**Selected crystals that contain gallium and their calculated band gap, formation energy and volume per atom**

Calculations with PBEsol in the unnamed code provided the band gap, formation energy and volume per atom of the 10 crystals that contain gallium collected in the following table.

| crystal | structure | band gap (eV) | formation energy (eV/atom) | volume per atom (Å³) |
|---|---|---|---|---|
| MgGa2SiN4 | I-42m | 2.8 | -0.9049 | 10.97 |
| NbGaO4 | I-4m2 | 1.8 | -2.3274 | 12.16 |
| Al2GaInP4 | R3m | 1.2 | -0.4221 | 21.54 |
| Al2GaAg3Se6 | C2 | 0.4 | -0.4852 | 24.13 |
| Al5GaIn2Sb4As4 | P1 | 0.1 | -0.0463 | 27.70 |
| AlGa2BAs2N2 | Pc | 0.0 | -0.2430 | 14.49 |
| Ga4Ag3 | I4/mmm | 0.0 | -0.0059 | 17.02 |
| AlGaSbN | P3m1 | 0.0 | -0.1271 | 17.93 |
| Ga2In4Sb5P | P3m1 | 0.0 | -0.0746 | 30.97 |
| GaInAs2 | R3m | 0.0 | -0.2273 | 25.42 |

The table shows a tendency for the formation energy to decrease as the band gap increases, such that crystals with a larger band gap mostly have a lower formation energy. Al5GaIn2Sb4As4 and AlGa2BAs2N2 do not follow the tendency. The band gap is 0.1 eV for Al5GaIn2Sb4As4 and 0.0 eV for AlGa2BAs2N2, so larger for Al5GaIn2Sb4As4, while the formation energy of Al5GaIn2Sb4As4 (-0.0463 eV/atom) is higher than that of AlGa2BAs2N2 (-0.2430 eV/atom). On average, the band gap is 0.0 eV for the 3 crystals that contain arsenic and 0.9 eV for the others. Computations of this nature leave open whether every one of these crystals can be produced, and a number of them remain theoretical.